Formation energy and density of states near the Fermi level for a set of crystals of four elements

Table entries give the formation energy and density of states near the Fermi level for 13 crystals of four elements. These values come from PBE calculations carried out in Quantum ESPRESSO 7.5. The mean atomic mass is not a calculated result. It follows directly from the chemical formula.

| crystal | structure | formation energy (eV/atom) | mean atomic mass (u) | DOS within 0.2 eV of the Fermi level (states/eV per atom) |
|---|---|---|---|---|
| AlSb2AsP2 | P3m1 | −0.04 | 67.9 | 0.089 |
| Al4SbAs2N | Pm | −0.37 | 49.2 | 0.109 |
| Al2In3Sb3N2 | Imm2 | 0.05 | 79.2 | 0.165 |
| BaSrNb2O6 | P4/mmm | −2.83 | 50.7 | 0.256 |
| La2AlRuO6 | P4/mmm | −2.62 | 50.2 | 0.280 |
| La2MnFeO6 | P4/mmm | −2.49 | 48.5 | 0.308 |
| Li4Mg2GaAu | R3m | −0.34 | 42.9 | 0.317 |
| NaRu2BiO6 | R3 | −1.07 | 53.0 | 0.452 |
| Al2Ni2CuPt | P4mm | −0.43 | 71.7 | 0.454 |
| V2CuAuS4 | P-6m2 | −0.61 | 61.3 | 0.485 |
| FeCoCl2F2 | Cmmm | −1.26 | 37.3 | 0.603 |
| MnFeCoPd | Amm2 | 0.00 | 69.0 | 0.835 |
| NiIrRu2Ge2 | P-4m2 | −0.03 | 99.7 | 1.266 |

In this table, the mean atomic mass and the density of states near the Fermi level show no clear relation. Among the 3 entries that contain antimony, the mean density of states near the Fermi level is 0.121 states/eV per atom. Among the other entries, it is 0.526 states/eV per atom. AlSb2AsP2 and MnFeCoPd have nearly the same mean atomic mass, at 67.9 u and 69.0 u. Their densities of states near the Fermi level, however, differ clearly: 0.089 states/eV per atom and 0.835 states/eV per atom.